# On the elastic constant C11 and volume per atom of crystals of four elements

PET-OMat-S calculations in UPET give the elastic constant C11 and volume per atom shown below for 16 crystals of four elements.

```
crystal      structure  C11 (GPa)  volume per atom (Å³)
Mg3HgTe3Se         R3m      57.90                 33.20
RbAgC2N2           R-3      11.87                 27.81
Zn2CdTeS2         P3m1      75.18                 25.06
CdSnPN            P3m1      73.76                 20.81
VCrCd2Pt2          R3m     118.34                 19.09
Zr4In2BO         P-3m1     130.05                 18.91
ScAlCdPt         F-43m      95.02                 18.03
ScVInC           P-6m2     199.26                 15.76
MnCoPd3Pt3       P-4m2     225.55                 14.81
CrIn2FeCu4        R-3m     172.55                 14.65
CuPtIrRu          P4mm     455.07                 14.02
Sc2Co3Ru3C2      P-4m2     397.92                 12.40
MnGa2SnO6        P-6m2     102.77                 12.01
ZrHfNbN3          P3m1     401.57                 11.61
FeCoNi5Pt       P4/mmm     256.36                 11.58
ZnNiC2O6           R-3     259.01                  9.57
```

- The elastic constant C11 spans from 11.87 GPa for RbAgC2N2 to 455.07 GPa for CuPtIrRu.
- Where the elastic constant C11 is higher, the volume per atom is usually smaller.
- This does not hold for ScVInC and MnGa2SnO6. Although ScVInC has the higher elastic constant C11 (199.26 GPa against 102.77 GPa), its volume per atom of 15.76 Å³ is larger than the 12.01 Å³ of MnGa2SnO6.
- Averaged over the 4 crystals that contain cadmium, the elastic constant C11 is 90.58 GPa. For the rest it is 222.49 GPa.